Runs with MS2 in VASP give the band gaps of 11 crystals that contain zinc shown below. The geometries are those relaxed beforehand with r2SCAN. The atomic mass column needs no calculation. Each value derives from the formula.

```
crystal            band gap (eV)  mean atomic mass (u)
ZnAlGaSe4 (I-4)            2.488                  68.3
Zn2CdSeS2 (I-4m2)          1.657                  64.4
Zn3CdHgS5 (R3m)            1.042                  66.9
ZnO (zinc blende)          0.634                  40.7
Zn2SiGeSb4 (Pc)            0.252                  89.8
Zn7CdO8 (P3m1)             0.224                  43.6
TaZn2SbAs4 (Pmm2)          0.000                  91.6
ZnHgTeS (R3m)              0.000                 106.4
ZnGeN2 (Ima2)              0.000                  41.5
BaZn2As2 (I4/mmm)          0.000                  83.6
ZnAg2SnH8 (P3m1)           0.000                  34.0
```

The mean atomic mass and the band gap show no clear relation here.